# Calculated substitution energy, distance to the site's neighbours, change in volume per atom and maximum gap near the Fermi level for point defects in crystals that contain titanium

The table below lists the substitution energy, distance to the site's neighbours, change in volume per atom and maximum gap near the Fermi level of 7 point defects in crystals that contain titanium, all calculated with PBEsol in VASP.

```json
[
  {"crystal": "TiRuTe", "crystal structure": "half-Heusler", "defect": "As-doped, cell of 24 atoms", "substitution energy (eV)": 0.41, "mean distance to neighbours (Å)": 2.5752, "change in volume (%)": -1.24, "max. gap near the Fermi level (eV)": 0.68},
  {"crystal": "SrLiTiH6", "crystal structure": "F-43m", "defect": "Sn-doped, cell of 36 atoms", "substitution energy (eV)": 0.48, "mean distance to neighbours (Å)": 1.8575, "change in volume (%)": 0.02, "max. gap near the Fermi level (eV)": 1.19},
  {"crystal": "BaSrTi2O6", "crystal structure": "Amm2", "defect": "Nb-doped, cell of 40 atoms", "substitution energy (eV)": 0.96, "mean distance to neighbours (Å)": 1.9790, "change in volume (%)": 0.66, "max. gap near the Fermi level (eV)": 1.87},
  {"crystal": "SrTiO3", "crystal structure": "I4/mcm", "defect": "Sn-doped, cell of 40 atoms", "substitution energy (eV)": 4.85, "mean distance to neighbours (Å)": 2.0324, "change in volume (%)": 1.52, "max. gap near the Fermi level (eV)": 2.00},
  {"crystal": "Ba2SrTi3O9", "crystal structure": "Amm2", "defect": "La-doped, cell of 30 atoms", "substitution energy (eV)": -1.39, "mean distance to neighbours (Å)": 2.7283, "change in volume (%)": -1.92, "max. gap near the Fermi level (eV)": 2.02},
  {"crystal": "ZrTi3O8", "crystal structure": "Pm", "defect": "Ga-doped, cell of 24 atoms", "substitution energy (eV)": 6.27, "mean distance to neighbours (Å)": 1.9269, "change in volume (%)": 0.79, "max. gap near the Fermi level (eV)": 2.65},
  {"crystal": "Ba2TiSnO6", "crystal structure": "Fm-3m", "defect": "Ga-doped, cell of 40 atoms", "substitution energy (eV)": 1.44, "mean distance to neighbours (Å)": 2.0491, "change in volume (%)": -1.01, "max. gap near the Fermi level (eV)": 3.01}
]
```

Looking at the change in volume per atom, the two ends are Sn-doped SrTiO3 (1.52 %) and La-doped Ba2SrTi3O9 (−1.92 %). When we compare the substitution energy with the change in volume per atom, we see that a higher substitution energy usually comes with a larger change in volume per atom. Ga-doped ZrTi3O8 and Sn-doped SrTiO3 depart from this pattern. The substitution energy is higher for Ga-doped ZrTi3O8 (6.27 eV) than for Sn-doped SrTiO3 (4.85 eV), yet the change in volume per atom of Ga-doped ZrTi3O8, at 0.79 %, is smaller than the 1.52 % found for Sn-doped SrTiO3.

Every defect is neutral, and the energies count atoms as coming from or going to the pure elements.